### Germanium vacancies: maximum shift of a host atom and outward shift of the neighbours

Below you'll find maximum shift of a host atom and outward shift of the neighbours for 8 germanium vacancies. These are calculated values (Tersoff, run in LAMMPS).

| crystal | crystal structure | defect | max. shift of a host atom (Å) | mean outward shift of neighbours (Å) |
|---|---|---|---|---|
| SiGe | I-4m2 | Ge vacancy (next to 4 Ge), cell of 29 atoms | 0.09 | 0.094 |
| SiGe11 | P3m1 | Ge vacancy (site 6 of 11), cell of 47 atoms | 0.16 | 0.152 |
| SiGe5 | Imm2 | Ge vacancy (next to 4 Ge), +1% biaxial strain in the (001) plane, cell of 29 atoms | 0.16 | 0.152 |
| Si9Ge | I-4 | Ge vacancy, cell of 39 atoms | 0.21 | 0.213 |
| Si3Ge7 | Imm2 | Ge vacancy (site 4 of 4), cell of 29 atoms | 0.22 | 0.123 |
| Si11Ge3 | Cm | Ge vacancy (site 1 of 3), cell of 55 atoms | 0.23 | 0.179 |
| SiGe2 | P3m1 | Ge vacancy (site 2 of 8), cell of 35 atoms | 0.25 | 0.227 |
| Si3Ge | Pmn2_1 | Ge vacancy, +1.5% biaxial strain in the (001) plane, cell of 31 atoms | 0.26 | 0.222 |

Broadly, the crystals with a larger maximum shift of a host atom are the ones with a larger outward shift of the neighbours, though there are exceptions. The Ge vacancy in Si3Ge7 doesn't fit that tendency. Its maximum shift of a host atom is larger than that of the Ge vacancy in SiGe11 (0.22 Å against 0.16 Å), yet its outward shift of the neighbours is smaller (0.123 Å against 0.152 Å).